Listed: density and band gap of 9 crystals of space group R3m that contain fluorine, computed with PBEsol in Quantum ESPRESSO 7.5.

| crystal | density (g/cm³) | band gap (eV) |
|---|---|---|
| LiHg5O3F5 | 8.582 | 0.000 |
| Ca2BrF3 | 3.437 | 4.614 |
| Hg2AsF | 8.450 | 0.000 |
| NaAgBrF | 5.060 | 1.143 |
| LiCd5O3F5 | 5.670 | 0.793 |
| LiZn5O3F5 | 4.982 | 1.853 |
| CaTiO2F2 | 3.939 | 2.818 |
| RbLiBrF | 3.636 | 4.145 |
| Sr2ClF3 | 3.785 | 5.896 |

A tendency is seen: as the density rises, the band gap mostly falls. Against this trend, the band gap of Sr2ClF3 (5.896 eV) is larger than that of Ca2BrF3 (4.614 eV), even though the density of Sr2ClF3 (3.785 g/cm³) is higher than that of Ca2BrF3 (3.437 g/cm³). Whether each of these crystals can be made is not shown by such calculations, and some are known only on paper.